For 6 crystals of space group P4/mmm, the volume per atom and maximum atomic spin moment were obtained from PBEsol calculations in VASP 6.6.1 and are collected in the following table.

```
crystal	volume per atom (Å³)	max. spin moment of an atom (μB)
Fe13Ni3	11.040	2.51
HfTi2PbO6	11.519	0.00
Fe2NiPt	12.132	2.70
Fe3Pd4Pt	13.675	3.04
SmGd2AlN	22.303	6.89
CrTlTe2	25.610	3.92
```

The smallest maximum atomic spin moment is obtained for HfTi2PbO6, with 0.00 μB, and the largest for SmGd2AlN, with 6.89 μB. On the whole, crystals with a larger volume per atom are found to have a larger maximum atomic spin moment. Contrary to this tendency, HfTi2PbO6 has a larger volume per atom than Fe13Ni3 (11.519 Å³ against 11.040 Å³), while its maximum atomic spin moment is smaller (0.00 μB against 2.51 μB).